Calculated volume per atom and maximum atomic spin moment of crystals that contain carbon

Calculations with PBE in VASP gave the volume per atom and maximum atomic spin moment of 14 crystals that contain carbon. The table below shows the results. The mean atomic mass comes from the formula alone, not from the calculations. Calculations of this kind do not show whether all of these crystals can be made. Some of them exist only on paper.

```
crystal      structure  mean atomic mass (u)  volume per atom (Å³)  max. spin moment of an atom (μB)
Nb4Co2C          Fd-3m                 71.64                  14.3                               0.7
In3Fe4C2        P4/mmm                 65.76                  13.6                               2.2
Lu4Fe3C6          R-3m                 72.27                  13.5                               3.0
Mg2VIr5C2       P4/mbm                108.47                  13.1                               0.1
Zn3Ni2Rh7C3       Pmma                 71.33                  12.1                               0.6
V3Cr2C          P4_132                 44.80                  11.6                               0.0
Co5Ge3C       P6_3/mcm                 58.29                  11.4                               0.3
Hf2Ta3CrC6          Cm                 85.32                  11.3                               2.1
Mn2ZnFeC        P4/mmm                 48.62                  11.3                               2.4
Hf3VCN3           Amm2                 80.06                  11.3                               0.9
Nb2VCN2           I4mm                 46.13                  10.4                               0.9
Ni3SiC            Cmcm                 43.23                  10.2                               0.0
MnNi4SiC2       I4/mcm                 42.73                   9.8                               2.6
Li2Mn3C2          Pbam                 28.96                   9.1                               1.6
```

These crystals show no clear trend in the volume per atom with the maximum atomic spin moment. The table holds 3 crystals that contain iron. The mean maximum atomic spin moment is 2.5 μB for these and 0.9 μB for the rest.